**Computed gap between filled and empty levels and maximum atomic spin moment of point defects in crystals that contain oxygen**

The gap between filled and empty levels and maximum atomic spin moment shown here were obtained from revTPSS calculations in VASP for 11 point defects in crystals that contain oxygen. For the geometry, structures that had previously been relaxed with PBE were used.

| crystal | crystal structure | defect | gap between filled and empty levels (eV) | max. spin moment of an atom (μB) |
|---|---|---|---|---|
| Zr3HfO8 | I-42m | F interstitial, cell of 25 atoms | 1.508 | 0.43 |
| TaNb2BiO10 | Amm2 | Hf-doped, cell of 28 atoms | 0.219 | 0.17 |
| HfTiO4 | Pmma | Hf vacancy, cell of 23 atoms | 0.169 | 0.39 |
| SnO2 | P3_121 | 11.1% Ga | 0.100 | 0.20 |
| LuYO3 | R32 | Y vacancy, cell of 29 atoms | 0.062 | 0.61 |
| SrCaW2O8 | I-4 | Ta-doped, cell of 24 atoms | 0.000 | 0.17 |
| MgCd2O3 | P-3m1 | Cd vacancy, cell of 23 atoms | 0.000 | 0.25 |
| Al3NO3 | R-3m | C-doped, cell of 28 atoms | 0.000 | 0.37 |
| Na2PtO3 | Fddd | Ga-doped, cell of 24 atoms | 0.000 | 0.21 |
| SiO2 | C2 | Ga-doped, cell of 24 atoms | 0.000 | 0.19 |
| LaYO3 | Cm | La vacancy, +4.5% biaxial strain in the (10-10) plane, cell of 29 atoms | 0.000 | 0.42 |

No clear relation between gap between filled and empty levels and maximum atomic spin moment could be seen in this table.